## Values of bulk modulus, density and Fermi velocity in crystals of two elements

Calculated bulk modulus, density and Fermi velocity (method PBE+D3(BJ), code unnamed) are tabulated for 7 crystals of two elements.

```
crystal	structure	bulk modulus (GPa)	density (g/cm³)	mean Fermi velocity (×10⁵ m/s)
PtAs2	P-3m1	96	10.6	10.4
InSe	NiAs type	54	6.4	8.1
GaSe	P6_3/mmc	31	5.0	7.0
PdRu3	Cu3Au type	296	12.4	5.1
TiSe2	CdI2 type	44	5.5	4.2
AgRu3	Cu3Au type	249	11.9	3.6
VS2	CdI2 type	55	4.0	3.4
```

The highest density belongs to PdRu3 and the lowest density to VS2. Crystals with a higher bulk modulus tend to have a higher density as well.

Compare VS2 and TiSe2: bulk modulus 55 GPa and 44 GPa, density 4.0 g/cm³ and 5.5 g/cm³. Despite the higher bulk modulus, VS2 has the lower density. Of the entries, 3 contain selenium. Their mean density is 5.6 g/cm³, compared with 9.7 g/cm³ for the remainder.